The table lists the minimum direct gaps of 9 crystals of space group Pmm2, calculated with HSEsol in the unnamed code. These calculations use structures that had already been relaxed with PBEsol. The mean atomic mass is not a result of the calculations. It follows directly from the chemical formula.

| crystal | mean atomic mass (u) | minimum direct gap (eV) |
|---|---|---|
| Ti4TeO7 | 35.92 | 0.852 |
| W3MoO12 | 52.47 | 1.406 |
| RbYSeO | 67.34 | 1.589 |
| CdPbSeS | 107.66 | 1.856 |
| RbLaSeO | 79.84 | 1.945 |
| ZrHfGe2O6 | 51.10 | 2.909 |
| ZrHf2SiO8 | 50.36 | 3.225 |
| TiSnPb2O6 | 67.70 | 3.345 |
| ZrHf3O8 | 62.89 | 6.147 |

Comparing the minimum direct gap with the mean atomic mass, no clear pattern appears in these data. If we take only the 3 crystals that contain zirconium, the mean minimum direct gap is 4.094 eV. The crystals outside this group give a mean of 1.832 eV. No crystal in the table has a minimum direct gap above that of ZrHf3O8, which is 6.147 eV, and none has one below that of Ti4TeO7, which is 0.852 eV.